Values of maximum atomic spin moment and maximum gap near the Fermi level in point defects in crystals that contain manganese

The table lists the maximum atomic spin moment and maximum gap near the Fermi level of 14 point defects in crystals that contain manganese, calculated with PBE in GPAW 26.7.0.

```
crystal,crystal structure,defect,max. spin moment of an atom (μB),max. gap near the Fermi level (eV)
MnP4,P-1,16.7% Fe,0.653,0.3
MnO2,P4_2nm,"Fe-doped, cell of 36 atoms",2.531,0.2
Na5MnO4,Pmn2_1,12.5% N,3.338,0.3
NaMnAs,P4/nmm,"Mg-doped, cell of 24 atoms",3.571,0.4
MnS,Cmc2_1,"As-doped, cell of 32 atoms",3.952,0.7
MnBi2Te2Se2,–,"Ge-doped, sheet, cell of 28 atoms",4.022,0.3
MnSe,R-3m,"Se vacancy, cell of 27 atoms",4.040,0.6
MnZn4Te5,Cm,"Mn-on-Te antisite (site 3 of 5), cell of 30 atoms",4.070,0.3
K2MnTe2,Ibam,12.5% Sb,4.085,0.4
MnGa2S4,I-4,"Ga vacancy (site 1 of 2), cell of 34 atoms",4.111,0.6
MnZn5Se6,Pmm2,"Te-doped, cell of 24 atoms",4.135,0.3
MnCr2O4,spinel,"Mn vacancy, cell of 27 atoms",4.167,0.7
MnBr2,–,"25% Li, sheet",4.174,1.5
CsMnI3,P6_3/mmc,"Mn vacancy, cell of 29 atoms",4.209,0.9
```

The largest maximum atomic spin moment belongs to the Mn vacancy in CsMnI3 and the smallest maximum atomic spin moment to MnP4 with 16.7% Fe. Crystals with a larger maximum gap near the Fermi level tend to have a larger maximum atomic spin moment as well. As-doped MnS and Te-doped MnZn5Se6 do not follow this: As-doped MnS has the larger maximum gap near the Fermi level (0.7 eV against 0.3 eV), but its maximum atomic spin moment is smaller (3.952 μB against 4.135 μB).